This table brings together 15 crystals that contain tin and their densities of states near the Fermi level. The numbers come from LDA calculations run in VASP. For the geometry, we relied on structures that had already been relaxed with rVV10. The mean atomic mass is fixed by the formula, so it is not a calculated result like the rest.

```
crystal    structure  DOS within 0.2 eV of the Fermi level (states/eV per atom)  mean atomic mass (u)
Si3SnPbC3       P3m1                                                      0.225                  55.8
SnC             P3m1                                                      0.234                  65.4
SiSn4C3         Pmm2                                                      0.373                  67.4
WSnS4           P3m1                                                      0.258                  71.8
WSnSe2S2          Cm                                                      0.257                  87.4
ZnSnTeSe          Pm                                                      0.140                  97.7
LuSnPBr          R3m                                                      0.625                 101.1
WSnSe4          P3m1                                                      0.324                 103.1
CdSnTeSe          Pm                                                      0.140                 109.4
TiCdSnTe4        R3m                                                      0.559                 112.8
SnPbTeSe2        R3m                                                      0.414                 122.3
TiHgSnTe4        R3m                                                      0.599                 125.4
HgSnTeSe          Pm                                                      0.441                 131.5
TaSnTe4         P2/m                                                      0.483                 135.0
WSnTe4          P3m1                                                      0.678                 135.5
```

Taking the 6 crystals that contain selenium on their own, their density of states near the Fermi level averages 0.286 states/eV per atom. For the remaining crystals the mean is 0.448 states/eV per atom. On the whole, crystals with a higher density of states near the Fermi level also have a higher mean atomic mass, though not every pair follows this. Not every crystal fits, though. SiSn4C3 has a higher density of states near the Fermi level than CdSnTeSe (0.373 states/eV per atom against 0.140 states/eV per atom), yet a lower mean atomic mass (67.4 u against 109.4 u).